# Volume per atom and density for a set of crystals of two elements

For 11 crystals of two elements, the table gives volume per atom and density as calculated with PBE+SOC in the unnamed plane-wave code. The formula alone fixes the mean atomic mass, so it is not a result of the calculations.

| crystal | structure | volume per atom (Å³) | density (g/cm³) | mean atomic mass (u) |
|---|---|---|---|---|
| BiTe3 | R3m | 33.5 | 7.34 | 147.94 |
| TiC | zinc blende | 13.2 | 3.76 | 29.94 |
| GaAs | Pmm2 | 19.9 | 6.04 | 72.32 |
| NaIr | CsCl type | 17.1 | 10.47 | 107.61 |
| CsBr | CsCl type | 42.2 | 4.19 | 106.41 |
| KBr | CsCl type | 33.1 | 2.99 | 59.50 |
| BaF2 | fluorite | 20.3 | 4.78 | 58.44 |
| WC | WC type | 10.5 | 15.46 | 97.93 |
| NbC | rock salt | 11.3 | 7.72 | 52.46 |
| RbBr | CsCl type | 36.9 | 3.73 | 82.69 |
| KZn | CsCl type | 37.3 | 2.33 | 52.24 |

WC has the highest density, 15.46 g/cm³, and KZn the lowest, 2.33 g/cm³. The volume per atom mostly falls as the density rises: a higher density tends to mean a smaller volume per atom.

One exception is BiTe3. Its density is higher than that of TiC, 7.34 g/cm³ against 3.76 g/cm³, but its volume per atom is larger, 33.5 Å³ against 13.2 Å³. The higher density of BiTe3 compared with TiC comes from its mean atomic mass, 147.94 u against 29.94 u. This more than offsets its larger volume per atom. The tendency also fails for CsBr and KBr: with 4.19 g/cm³ against 2.99 g/cm³, CsBr has a higher density, while its volume per atom of 42.2 Å³ is larger than KBr's 33.1 Å³. With heavier atoms on average (106.41 u against 59.50 u), CsBr ends up denser than KBr, even though each of its atoms occupies more volume. The series KBr 2.99 g/cm³, RbBr 3.73 g/cm³, CsBr 4.19 g/cm³ replaces one element by the next in its group, and each step raises the density. TiC and RbBr have nearly the same density, 3.76 g/cm³ and 3.73 g/cm³, but clearly different volumes per atom, 13.2 Å³ and 36.9 Å³.